Work function and density of states near the Fermi level of films with (11-20) faces

PBE calculations with CP2K 2026.2 were performed for 14 films with (11-20) faces, and the resulting work function and density of states near the Fermi level are given in the table. The geometries used here were obtained from an earlier relaxation with PBEsol.

| crystal | crystal structure | film | work function (eV) | DOS within 0.2 eV of the Fermi level (states/eV per atom) |
|---|---|---|---|---|
| Ag(11-20) | hcp | 7.2 Å | 4.27 | 0.280 |
| Si3C(11-20) | R3m | 4.9 Å | 5.03 | 0.359 |
| CoPdO2(11-20) | R-3m | 7.0 Å | 4.39 | 0.534 |
| HfMoN2(11-20) | P-6m2 | 3.6 Å | 3.08 | 0.614 |
| LaTiAl4(11-20) | P6/mmm | 8.9 Å | 3.96 | 0.632 |
| PtTeSe(11-20) | P3m1 | 7.9 Å | 4.98 | 0.670 |
| HfVN2(11-20) | P-6m2 | 5.9 Å | 3.70 | 0.691 |
| TiMoN2(11-20) | P-6m2 | 5.7 Å | 3.98 | 0.718 |
| TiNbAlC(11-20) | P-3m1 | 4.6 Å | 3.66 | 0.727 |
| Al4CuRu(11-20) | R-3m | 4.1 Å | 4.46 | 0.748 |
| TiMoC(11-20) | P3m1 | 7.5 Å | 3.44 | 0.755 |
| Ti3Ni2(11-20) | – | 7 Å, Ni at the surface | 4.52 | 0.988 |
| TiCrSb2(11-20) | P-3m1 | 4.0 Å | 4.86 | 1.101 |
| IrRu(11-20) | R-3m | 8.1 Å | 4.54 | 1.357 |

The density of states near the Fermi level and the work function of the listed crystals do not appear to be correlated in any clear way. The densities of states near the Fermi level range from 0.280 states/eV per atom for Ag(11-20) to 1.357 states/eV per atom for IrRu(11-20). Al4CuRu(11-20) and TiMoC(11-20) have nearly the same density of states near the Fermi level (0.748 states/eV per atom and 0.755 states/eV per atom) but clearly different work functions (4.46 eV and 3.44 eV).